Volume per atom, density and formation energy of crystals that contain lead: calculated values

This table holds calculated volume per atom, density and formation energy for 11 crystals that contain lead. The calculations used SevenNet-0 and were run in SevenNet. I did not calculate the mean atomic mass. It comes directly from the chemical formula.

```
crystal       structure  volume per atom (Å³)  density (g/cm³)  mean atomic mass (u)  formation energy (eV/atom)
Zr2HfPb3O9         Cmmm                14.783             8.44                    75                      -2.468
RhPb             P6/mmm                21.636            11.90                   155                      -0.096
ScPb2BiO6        P4/mmm                14.944             8.49                    76                      -1.582
HfPbBi2O6          Pmm2                17.755             8.41                    90                      -1.730
ZrTi2Pb3O9         P4mm                14.232             7.41                    64                      -2.378
PbS2             I4/mcm                24.384             6.16                    90                      -0.273
Ba6Sr6Pb4S3O       Fmm2                36.373             5.23                   115                      -1.127
ZrPtPb3O7          I4mm                15.211             9.28                    85                      -1.463
Hf2SnPbO6          Amm2                14.525             8.90                    78                      -2.602
Hf4Ni4SiPb3       P-43m                18.968            11.66                   133                      -0.394
BaZrNbPbO6         P4mm                14.732             7.04                    62                      -2.609
```

Of the crystals in the table, Ba6Sr6Pb4S3O has the largest volume per atom, at 36.373 Å³, and ZrTi2Pb3O9 has the smallest volume per atom, at 14.232 Å³. Crystals with a higher formation energy mostly have a larger volume per atom as well. RhPb does not follow this: its formation energy is higher than that of Ba6Sr6Pb4S3O (-0.096 eV/atom against -1.127 eV/atom), yet its volume per atom is smaller (21.636 Å³ against 36.373 Å³). The same kind of exception appears when I compare ZrTi2Pb3O9 with BaZrNbPbO6. The formation energy of ZrTi2Pb3O9 is -2.378 eV/atom and that of BaZrNbPbO6 is -2.609 eV/atom, so ZrTi2Pb3O9 has the higher formation energy. Even so, the volume per atom of ZrTi2Pb3O9 (14.232 Å³) is smaller than that of BaZrNbPbO6 (14.732 Å³). The mean volume per atom is 14.739 Å³ for the 4 crystals that contain zirconium and 21.226 Å³ for all other crystals in the table.

The calculations here do not establish that each crystal can be made. A few of them exist only on paper.